The table below lists Fermi velocity and density of states near the Fermi level for 8 crystals of space group R-3m, calculated with revTPSS in VASP. Geometries come from an earlier relaxation with PBE. The mean atomic mass needs no calculation. It is fixed by the formula.

```
crystal  mean Fermi velocity (×10⁵ m/s)  DOS within 0.2 eV of the Fermi level (states/eV per atom)  mean atomic mass (u)
CuAuO2                             3.37                                                       0.48                    73
FePt                               4.20                                                       0.83                   125
FePd                               3.72                                                       0.93                    81
FeCo                               3.02                                                       0.97                    57
HgSnSe2                            6.17                                                       0.38                   119
FeNi                               3.46                                                       0.92                    57
CuPt                               7.31                                                       0.43                   129
Ti2CN                              6.03                                                       0.33                    30
```

Values of Fermi velocity range from 3.02 ×10⁵ m/s for FeCo to 7.31 ×10⁵ m/s for CuPt. Crystals with a higher Fermi velocity mostly have a lower density of states near the Fermi level. FePd and CuAuO2 run against this tendency. FePd has the higher Fermi velocity, 3.72 ×10⁵ m/s against 3.37 ×10⁵ m/s, yet its density of states near the Fermi level is higher: 0.93 states/eV per atom against 0.48 states/eV per atom. The same deviation appears for CuPt and Ti2CN. With 7.31 ×10⁵ m/s against 6.03 ×10⁵ m/s, the Fermi velocity of CuPt is higher. Its density of states near the Fermi level, 0.43 states/eV per atom, is nevertheless higher than that of Ti2CN, 0.33 states/eV per atom. The 4 entries that contain iron have an average Fermi velocity of 3.60 ×10⁵ m/s, compared with 5.72 ×10⁵ m/s for all other entries.